Crystals that contain sulfur, with band gaps

Given below are band gaps of 6 crystals that contain sulfur, as calculated with r2SCAN-L using VASP. Prior to these calculations, all structures had been relaxed with r2SCAN+rVV10. The mean atomic mass is given by the chemical formula alone and was not calculated.

```
crystal          band gap (eV)  mean atomic mass (u)
GeS (Pnma)                1.30                 52.34
Ge4SeS3 (Pm)              1.29                 58.21
Ge2SeS (Pmc2_1)           1.24                 64.07
Ge4Se3S (Pm)              1.13                 69.94
Mo4Te3S5 (Cm)             0.67                 77.24
PbS (P6_3mc)              0.59                119.63
```

When the rows are sorted by band gap, the mean atomic mass column is sorted in the opposite direction, without exception.